# Maximum gap near the Fermi level and maximum atomic spin moment of chlorine-doped crystals

This screening covered 12 chlorine-doped crystals. Their maximum gap near the Fermi level and maximum atomic spin moment were computed with r2SCAN in VASP and are collected in the table.

```json
[
  {"crystal": "La2Si2O7", "crystal structure": "P2_1/m", "defect": "Cl-doped, cell of 44 atoms", "max. gap near the Fermi level (eV)": 4.610, "max. spin moment of an atom (μB)": 0.189},
  {"crystal": "Cu2SiS3", "crystal structure": "Cmc2_1", "defect": "Cl-doped, cell of 36 atoms", "max. gap near the Fermi level (eV)": 0.598, "max. spin moment of an atom (μB)": 0.198},
  {"crystal": "SbAsO4", "crystal structure": "–", "defect": "Cl-doped, sheet, cell of 24 atoms", "max. gap near the Fermi level (eV)": 1.536, "max. spin moment of an atom (μB)": 0.262},
  {"crystal": "Na2PHO4", "crystal structure": "P2_1", "defect": "Cl-doped, cell of 32 atoms", "max. gap near the Fermi level (eV)": 1.710, "max. spin moment of an atom (μB)": 0.269},
  {"crystal": "SiN2", "crystal structure": "Pa-3", "defect": "Cl-doped, cell of 48 atoms", "max. gap near the Fermi level (eV)": 2.653, "max. spin moment of an atom (μB)": 0.280},
  {"crystal": "KBe2BO3F2", "crystal structure": "R32", "defect": "Cl-doped, cell of 36 atoms", "max. gap near the Fermi level (eV)": 3.315, "max. spin moment of an atom (μB)": 0.299},
  {"crystal": "Sc2AlGaO6", "crystal structure": "Cm", "defect": "Cl-doped, cell of 40 atoms", "max. gap near the Fermi level (eV)": 2.763, "max. spin moment of an atom (μB)": 0.336},
  {"crystal": "LiNbO3", "crystal structure": "R3c", "defect": "Cl-doped, cell of 40 atoms", "max. gap near the Fermi level (eV)": 3.345, "max. spin moment of an atom (μB)": 0.368},
  {"crystal": "TiO2", "crystal structure": "Pbcn", "defect": "Cl-doped, cell of 24 atoms", "max. gap near the Fermi level (eV)": 2.651, "max. spin moment of an atom (μB)": 0.394},
  {"crystal": "CaTiGeO5", "crystal structure": "C2/c", "defect": "Cl-doped, cell of 32 atoms", "max. gap near the Fermi level (eV)": 3.014, "max. spin moment of an atom (μB)": 0.494},
  {"crystal": "LuScSi2O7", "crystal structure": "C2", "defect": "Cl-doped, cell of 33 atoms", "max. gap near the Fermi level (eV)": 4.906, "max. spin moment of an atom (μB)": 0.633},
  {"crystal": "GeNi2O4", "crystal structure": "spinel", "defect": "Cl-doped, cell of 56 atoms", "max. gap near the Fermi level (eV)": 0.382, "max. spin moment of an atom (μB)": 1.661}
]
```

The maximum atomic spin moment and the maximum gap near the Fermi level appear to vary independently here. Of all the crystals in the table, Cl-doped LuScSi2O7 has the largest maximum gap near the Fermi level (4.906 eV) and Cl-doped GeNi2O4 has the smallest maximum gap near the Fermi level (0.382 eV).